Results for maximum atomic spin moment and mean nearest-neighbour distance of crystals of three elements

The table lists the maximum atomic spin moment and mean nearest-neighbour distance of 14 crystals of three elements, as calculated with PBE in VASP.

```json
[
  {"crystal": "GdYO3 (P3m1)", "max. spin moment of an atom (μB)": 6.8, "mean nearest-neighbour distance (Å)": 2.30},
  {"crystal": "MnFe2Pd3 (P2/m)", "max. spin moment of an atom (μB)": 3.8, "mean nearest-neighbour distance (Å)": 2.63},
  {"crystal": "CaFeO2 (Pmmm)", "max. spin moment of an atom (μB)": 3.5, "mean nearest-neighbour distance (Å)": 2.27},
  {"crystal": "TiFeO3 (R3m)", "max. spin moment of an atom (μB)": 3.4, "mean nearest-neighbour distance (Å)": 1.84},
  {"crystal": "Mn2ZnNi (P4/mmm)", "max. spin moment of an atom (μB)": 3.4, "mean nearest-neighbour distance (Å)": 2.55},
  {"crystal": "CrAgSe2 (R3m)", "max. spin moment of an atom (μB)": 3.0, "mean nearest-neighbour distance (Å)": 2.55},
  {"crystal": "BaMnS3 (P6_3/mmc)", "max. spin moment of an atom (μB)": 2.8, "mean nearest-neighbour distance (Å)": 2.55},
  {"crystal": "ZnCo3F8 (P2/m)", "max. spin moment of an atom (μB)": 2.7, "mean nearest-neighbour distance (Å)": 2.03},
  {"crystal": "MnAlSn (P4/nmm)", "max. spin moment of an atom (μB)": 2.3, "mean nearest-neighbour distance (Å)": 2.66},
  {"crystal": "PrAl2Ga2 (I4/mmm)", "max. spin moment of an atom (μB)": 2.1, "mean nearest-neighbour distance (Å)": 2.70},
  {"crystal": "YTiO3 (P3m1)", "max. spin moment of an atom (μB)": 0.9, "mean nearest-neighbour distance (Å)": 2.13},
  {"crystal": "Li3FeN2 (Ibam)", "max. spin moment of an atom (μB)": 0.8, "mean nearest-neighbour distance (Å)": 2.00},
  {"crystal": "HfCoNi (P-4m2)", "max. spin moment of an atom (μB)": 0.4, "mean nearest-neighbour distance (Å)": 2.56},
  {"crystal": "Li4ReO4 (I4/m)", "max. spin moment of an atom (μB)": 0.1, "mean nearest-neighbour distance (Å)": 1.92}
]
```

In this set, the mean nearest-neighbour distance and the maximum atomic spin moment appear to be unrelated. For GdYO3 a maximum atomic spin moment of 6.8 μB was obtained, the largest in the set, and for Li4ReO4 one of 0.1 μB, the smallest.